## Films with (001) faces: band gap, ionisation energy and surface energy

All values in the table below are results of calculations with PBEsol in VASP. They give the band gap, ionisation energy and surface energy of 9 films with (001) faces.

| crystal | crystal structure | film | band gap (eV) | ionisation energy (eV) | surface energy (J/m²) |
|---|---|---|---|---|---|
| Ca3In2As4(001) | Pnnm | 4.3 Å | 0.947 | 4.4 | 0.8 |
| SiO2(001) | rutile | 4.0 Å | 1.993 | 6.9 | 3.2 |
| ZnWO4(001) | P2/c | 12.3 Å | 2.727 | 7.7 | 1.1 |
| ZrTiO4(001) | C2/m | 14.5 Å | 2.889 | 6.9 | 0.9 |
| Ba2ZrO4(001) | I4/mmm | 13.4 Å | 2.959 | 3.8 | 0.6 |
| MgSiO3(001) | C2/c | 9.8 Å | 3.013 | 6.2 | 1.1 |
| HfO2(001) | rutile | 11.2 Å | 3.524 | 5.5 | 2.1 |
| SrHfO3(001) | Pnma | 8.6 Å | 3.598 | 5.8 | 1.4 |
| CO2(001) | P4_12_12 | 5.6 Å | 5.296 | 9.1 | -0.4 |

With respect to the band gap, the extremes are CO2(001) at 5.296 eV and Ca3In2As4(001) at 0.947 eV. The band gap gives no reliable indication of the ionisation energy in this set.